Here we turn to 10 crystals that contain sulfur. Their band gaps, as listed in the table, come from calculations with HSE06@PBE performed in GPAW. The crystal structures had been relaxed beforehand with PBE. The mean atomic mass is not a calculated result. It follows directly from the chemical formula.

| crystal | mean atomic mass (u) | band gap (eV) |
|---|---|---|
| Cd2SO4 (P2/c) | 46 | 2.54 |
| Mg3CdS4 (P-43m) | 39 | 3.59 |
| Zn5CdSe3S3 (P3m1) | 64 | 2.11 |
| BiSbS3 (Pmc2_1) | 85 | 1.93 |
| In2TeS (Cm) | 97 | 1.23 |
| Mg2Cd3Te4S (Cm) | 93 | 1.82 |
| Mg8SeS7 (P3m1) | 31 | 3.53 |
| Lu2Se2S (P-6m2) | 108 | 1.90 |
| Ga2Se2S (P1) | 66 | 1.93 |
| Zn4TeS3 (Cm) | 61 | 1.69 |

A larger band gap generally goes along with a lower mean atomic mass in this table. The tendency is not without exceptions. Thus BiSbS3 has a larger band gap than Zn4TeS3 (1.93 eV against 1.69 eV), yet its mean atomic mass is higher: 85 u compared with 61 u.